Results for basal-plane product of resistivity and mean free path, basal-plane Drude plasma energy and maximum zone-centre phonon frequency without LO shift of crystals of the CdI2 type that contain tellurium

Below, 7 crystals of the CdI2 type that contain tellurium are listed together with their basal-plane product of resistivity and mean free path, basal-plane Drude plasma energy and maximum zone-centre phonon frequency without LO shift, which were obtained from PBE+D3(BJ) calculations in VASP 6.6.1.

| crystal | basal-plane product of resistivity and mean free path (×10⁻¹⁶ Ω m²) | basal-plane Drude plasma energy (eV) | max. phonon at Γ, no LO shift (cm⁻¹) |
|---|---|---|---|
| VTe2 | 16.6 | 3.494 | 291 |
| TiTe2 | 15.9 | 3.941 | 283 |
| PtTe2 | 14.9 | 5.182 | 170 |
| NbTe2 | 12.7 | 4.349 | 259 |
| NiTe2 | 12.2 | 5.574 | 222 |
| IrTe2 | 10.7 | 5.705 | 177 |
| RhTe2 | 10.3 | 6.088 | 197 |

- The maximum zone-centre phonon frequency without LO shift ranges from 170 cm⁻¹ for PtTe2 to 291 cm⁻¹ for VTe2.
- Crystals with a higher basal-plane Drude plasma energy tend to have a lower maximum zone-centre phonon frequency without LO shift.
- Against the trend, a higher basal-plane Drude plasma energy is found for RhTe2 than for PtTe2 (6.088 eV and 5.182 eV), whereas the maximum zone-centre phonon frequency without LO shift of RhTe2 is higher: 197 cm⁻¹, compared with 170 cm⁻¹.